### Crystals of two elements compared by minimum direct gap, mean nearest-neighbour distance and effective electron mass

Here are 16 crystals of two elements with their minimum direct gap, mean nearest-neighbour distance and effective electron mass. The values come from r2SCAN+D3(BJ) calculations run in VASP 6.6.1.

```
crystal   structure  minimum direct gap (eV)  mean nearest-neighbour distance (Å)  electron mass (mₑ)
HgI2       P4_2/nmc                     1.49                               2.8276                0.21
H2Se         P4_2nm                     4.13                               1.4799                0.30
AlN        wurtzite                     5.02                               1.8811                0.31
SnO            Cmce                     2.06                               2.1413                0.31
TeI            C2/m                     1.17                               2.8993                0.32
Si3N4         Fd-3m                     4.09                               1.7970                0.38
GeP            C2/m                     0.89                               2.3378                0.41
WS2        P6_3/mmc                     1.90                               2.4050                0.53
BiBr3          C2/m                     3.08                               2.8750                0.67
H2S          P4_2nm                     5.15                               1.3507                0.75
As2S3        P2_1/c                     2.39                               2.2653                1.05
AsCl3    P2_12_12_1                     4.51                               2.1915                1.06
PBr2            P-1                     2.29                               2.2405                1.07
TeBr4      I4_1/amd                     2.64                               2.6271                1.09
As2O3         Fd-3m                     4.60                               1.8052                1.31
TiBr4          C2/c                     2.05                               2.4142                4.26
```

Crystals with a larger minimum direct gap mostly have a smaller mean nearest-neighbour distance, though not in every case. BiBr3 doesn't fit that tendency. Its minimum direct gap is larger than that of GeP (3.08 eV against 0.89 eV), yet its mean nearest-neighbour distance is larger (2.8750 Å against 2.3378 Å). AlN also goes against the trend when compared with H2Se. Its minimum direct gap is larger at 5.02 eV against 4.13 eV, while its mean nearest-neighbour distance is larger at 1.8811 Å against 1.4799 Å. TeI has the largest mean nearest-neighbour distance in the table (2.8993 Å), and H2S has the smallest mean nearest-neighbour distance (1.3507 Å).